Calculated Young's modulus, elastic constant C12 and elastic constant C44 for crystals that contain strontium

The table below lists the Young's modulus, elastic constant C12 and elastic constant C44 of 21 crystals that contain strontium, all calculated with MACE-MPA-0 in MACE 0.3.16. It is worth keeping in mind that such calculations cannot tell whether every one of these crystals can be produced. Some of them are known only from theory.

```
crystal                    Young's modulus (GPa)  C12 (GPa)  C44 (GPa)
Sr2OsGeO6 (Fm-3m)                            201      108.2       80.2
SrHfO3 (cubic perovskite)                    247       79.2       83.7
SrCl2 (fluorite)                              36       19.8        8.5
Sr2TiMnO6 (P4/mmm)                           229       83.4       96.5
SrTaO3 (cubic perovskite)                    189       99.9       48.4
Sr2TiRuS6 (I4/m)                              81       59.1       24.6
SrCa3 (Cu3Au type)                            18       14.5       14.6
SrGe4 (I4/mmm)                                26       50.6        9.7
Sr4LiMg (I422)                                21       11.9        9.8
BaSrH4 (P4/mmm)                               56       14.6       24.0
BaSrTiNbO6 (P4/nmm)                          226      116.3       80.3
Sr2TaRuO6 (P4/mmm)                           174      108.8       56.6
SrZrO3 (cubic perovskite)                    222       77.0       71.4
Sr3SiO (Pm-3m)                                84       22.5       36.8
BaSrHfSnO6 (P4_2/mmc)                        223       95.4       83.1
Sr2TiO4 (I4/mmm)                             175       62.8       64.7
Sr2AlBiO6 (P4/mmm)                           206       56.6       78.2
SrRuO3 (cubic perovskite)                    157      136.5       63.7
BaSrPb2O6 (P4/mmm)                           135       55.9       38.5
Sr2MgBiO6 (Fm-3m)                            130       60.0       46.1
SrCaCl4 (R-3m)                                30       29.7       21.1
```

There is a general tendency in the table for a higher elastic constant C44 to go along with a higher Young's modulus. One exception is SrCa3. Its elastic constant C44 of 14.6 GPa is higher than the 8.5 GPa of SrCl2, but its Young's modulus, at 18 GPa, is lower than that of SrCl2, at 36 GPa. Of the crystals in the table, 14 contain oxygen. Their mean Young's modulus is 186 GPa, against 38 GPa for the others.